## Poisson's ratio, minimum optical phonon frequency and mean nearest-neighbour distance of crystals that contain selenium

Using UPET, the Poisson's ratio, minimum optical phonon frequency and mean nearest-neighbour distance were calculated at the PET-MAD-S 1.6+D3(BJ) level for 12 crystals that contain selenium, and the values are summarised in the following table.

| crystal | structure | Poisson's ratio | min. optical phonon at Γ (cm⁻¹) | mean nearest-neighbour distance (Å) |
|---|---|---|---|---|
| GeSeS | C2/m | 0.2873 | 93.40 | 2.445 |
| Pt2SnSe4S2 | C2 | 0.2704 | 72.97 | 2.470 |
| BaCd2SeC | P3m1 | 0.2642 | 72.48 | 2.560 |
| Ga2Cu2SeS3 | C2 | 0.3200 | 64.23 | 2.288 |
| MgZnSe2 | P3m1 | 0.3274 | 54.70 | 2.474 |
| Mg2Cd2SeS3 | Pmm2 | 0.3629 | 45.41 | 2.492 |
| Bi6Te3Se4S2 | P-1 | 0.2754 | 42.50 | 2.869 |
| BiSb3Te3Se3 | Cm | 0.2617 | 37.08 | 2.859 |
| Zn3CdSeS3 | P3m1 | 0.3306 | 36.84 | 2.352 |
| ZnCd4Te4Se | I-4m2 | 0.3439 | 29.22 | 2.719 |
| Al4TeSe2S | R3m | 0.2455 | 21.08 | 2.467 |
| H6Se4C13 | P-1 | 0.3297 | 19.04 | 1.310 |

At 2.869 Å, the mean nearest-neighbour distance of Bi6Te3Se4S2 is the largest in the set. The smallest value, 1.310 Å, belongs to H6Se4C13. We find no evident correlation between the Poisson's ratio and the mean nearest-neighbour distance across these crystals. MgZnSe2 and H6Se4C13 have almost the same Poisson's ratio (0.3274 and 0.3297) but clearly different values of the mean nearest-neighbour distance (2.474 Å and 1.310 Å). It should be borne in mind that some of these crystals are purely hypothetical, and calculations of this type do not reveal which of them can be made.